**A data brief on point defects in crystals that contain manganese: density of states near the Fermi level, maximum atomic spin moment, defect formation energy and outward shift of the neighbours**

We calculated the density of states near the Fermi level, maximum atomic spin moment, defect formation energy and outward shift of the neighbours of 7 point defects in crystals that contain manganese with PBEsol, using VASP 6.6.1. The results are summarized in the table.

```
crystal    crystal structure                                                defect  DOS within 0.4 eV of the Fermi level (states/eV per atom)  max. spin moment of an atom (μB)  defect formation energy (eV)  mean outward shift of neighbours (Å)
LaMnSi                P4/nmm                          Mn vacancy, cell of 23 atoms                                                      0.933                             2.246                         1.433                                 −0.29
LiMnAs                P4/nmm                   Mn-on-Li antisite, cell of 24 atoms                                                      0.401                             3.571                         1.799                                 −0.04
Mn2FeSe2S               P3m1  Se vacancy (next to 3 Fe and 3 Mn), cell of 23 atoms                                                      0.796                             3.828                         2.057                                  0.07
MnB2                  P6/mmm                    Mn-on-B antisite, cell of 24 atoms                                                      0.485                             1.923                         2.808                                  0.09
ZrMn2            cubic Laves                   Zr-on-Mn antisite, cell of 24 atoms                                                      1.220                             0.796                         0.960                                  0.12
MnO2                P4_2/mnm                          Mn vacancy, cell of 23 atoms                                                      0.480                             2.249                         2.038                                  0.12
MnIn2FeO6              P-6m2            O vacancy (next to 3 Fe), cell of 29 atoms                                                      0.315                             3.445                         2.832                                  0.28
```

The defect formation energy is highest for the O vacancy in MnIn2FeO6 and lowest for the Zr-on-Mn antisite in ZrMn2, with values of 2.832 eV and 0.960 eV. On the whole, the density of states near the Fermi level and the defect formation energy move in opposite directions: a higher density of states near the Fermi level mostly goes with a lower defect formation energy. One exception is the Se vacancy in Mn2FeSe2S. Its density of states near the Fermi level of 0.796 states/eV per atom is higher than the 0.401 states/eV per atom of the Mn-on-Li antisite in LiMnAs, but its defect formation energy, 2.057 eV, is higher than that of the Mn-on-Li antisite in LiMnAs, 1.799 eV. For the Mn-on-B antisite in MnB2 and the Mn vacancy in MnO2, the density of states near the Fermi level is almost the same (0.485 states/eV per atom against 0.480 states/eV per atom), whereas the defect formation energy differs clearly (2.808 eV against 2.038 eV).

All defects are taken as neutral. Their energies refer to atoms exchanged with the pure elements.